**Calculated substitution energy and change in volume per atom in point defects in crystals that contain cadmium**

Here 8 point defects in crystals that contain cadmium are listed with substitution energy and change in volume per atom. These values were calculated in UPET with PET-OMat-S.

| crystal | crystal structure | defect | substitution energy (eV) | change in volume (%) |
|---|---|---|---|---|
| CdAs2 | I4_122 | In-doped, cell of 24 atoms | 0.989 | 1.673 |
| LiZn3CdPt3 | P-4m2 | Na-doped, cell of 32 atoms | 1.282 | 1.343 |
| MgZnCdO3 | P2_1/m | Au-doped, cell of 24 atoms | 3.074 | 0.048 |
| MgCdSn2O6 | R3 | Tl-doped, cell of 40 atoms | 1.644 | 0.757 |
| ZnCdSiGeO6 | R3 | Al-doped, cell of 40 atoms | -2.298 | -3.545 |
| Cr2CdSe4 | spinel | Ti-doped, cell of 28 atoms | -1.203 | 0.964 |
| Cd2TeSe | P-4m2 | P-doped, −2.4% biaxial strain in the (001) plane, cell of 32 atoms | 1.024 | -1.417 |
| Cd4TeS3 | P3m1 | As-doped, cell of 32 atoms | 1.593 | 0.576 |

The substitution energy is highest for Au-doped MgZnCdO3 (3.074 eV). It is lowest for Al-doped ZnCdSiGeO6 (-2.298 eV). Across this table, knowing the substitution energy of a crystal says little about its change in volume per atom.

No charged defects are considered. The energies assume atoms are exchanged with the pure elements.